# Table of density, lattice parameter c, formation energy and mean nearest-neighbour distance for crystals of space group P6/mmm that contain hydrogen

The following table holds calculated density, lattice parameter c, formation energy and mean nearest-neighbour distance for 6 crystals of space group P6/mmm that contain hydrogen. The calculations used PET-OMat-S and were run in UPET.

| crystal | density (g/cm³) | c (Å) | formation energy (eV/atom) | mean nearest-neighbour distance (Å) |
|---|---|---|---|---|
| ScH2Cl | 2.5 | 4.95 | -1.0251 | 2.1626 |
| ThV2H2 | 8.6 | 3.83 | 0.0407 | 2.0447 |
| ThCu2H2 | 10.0 | 3.77 | -0.2732 | 2.0042 |
| ThPd2H2 | 10.8 | 3.65 | -0.5345 | 1.9964 |
| ThFe2H2 | 9.9 | 3.76 | -0.1349 | 1.9928 |
| ThCo2H2 | 10.3 | 3.74 | -0.2371 | 1.9777 |

The mean nearest-neighbour distance ranges from 1.9777 Å for ThCo2H2 to 2.1626 Å for ScH2Cl. As a tendency, the lattice parameter c is larger in those crystals whose mean nearest-neighbour distance is larger. ThPd2H2 and ThFe2H2 go against this tendency: ThPd2H2 has the larger mean nearest-neighbour distance of the two (1.9964 Å against 1.9928 Å), yet its lattice parameter c, 3.65 Å, is smaller than that of ThFe2H2, 3.76 Å.